For each of 16 crystals of two elements, mean nearest-neighbour distance and elastic constant C44 are given. These were obtained with LDA, run in VASP 6.6.1.

```
crystal             mean nearest-neighbour distance (Å)  C44 (GPa)
Ag3Hg (Cu3Au type)                               2.8875       46.5
Si3Sn (R-3m)                                     2.4214       40.6
HgS (zinc blende)                                2.5271       25.0
LaGe3 (Cu3Au type)                               3.0790       56.1
AlSb (zinc blende)                               2.6544       38.0
HfAl3 (Cu3Au type)                               2.8457       81.5
PbTe (rock salt)                                 3.1976       15.5
FeNi3 (Cu3Au type)                               2.4389      156.1
SiO2 (P4_12_12)                                  1.6130       68.8
HfC (zinc blende)                                2.1475       53.9
LiH (rock salt)                                  1.9554       51.5
ZnNi (CsCl type)                                 2.4361      130.1
MgS (wurtzite)                                   2.4227       17.9
CdF2 (fluorite)                                  2.3016       27.0
HgTe (rock salt)                                 2.9804       17.6
TiZn (CsCl type)                                 2.6561      112.6
```

FeNi3 has the highest elastic constant C44 in the table, at 156.1 GPa. PbTe has the lowest, at 15.5 GPa. Knowing the elastic constant C44 of a crystal here says little about its mean nearest-neighbour distance.